Calculated values: lattice parameter c and density of crystals of space group P-6m2 that contain iodine

For 8 crystals of space group P-6m2 that contain iodine, the table gives the lattice parameter c and density as calculated with LDA in GPAW. Mean atomic masses are taken from the formulas, not from the calculations. Whether every crystal listed can be synthesized is not established by these calculations. Some are known only on paper.

\begin{tabular}{lrrr}
\hline
crystal & c (Å) & density (g/cm³) & mean atomic mass (u) \\
\hline
MoAsI & 12.62 & 8.0 & 99 \\
Na3ICl2 & 10.62 & 3.1 & 44 \\
CsBa2PI2 & 13.44 & 4.7 & 115 \\
WAsI & 12.67 & 10.5 & 129 \\
CrWP2I2 & 12.08 & 8.1 & 92 \\
Rb3ICl2 & 12.32 & 3.5 & 76 \\
TaAsI & 12.29 & 9.7 & 128 \\
WMoP2I2 & 12.16 & 8.5 & 99 \\
\hline
\end{tabular}

CsBa2PI2 has the largest lattice parameter c in the table (13.44 Å), and Na3ICl2 has the smallest lattice parameter c (10.62 Å). The crystals with a higher mean atomic mass mostly also have a larger lattice parameter c. TaAsI runs against this tendency: its mean atomic mass is higher than that of MoAsI (128 u vs. 99 u), but its lattice parameter c is smaller (12.29 Å vs. 12.62 Å).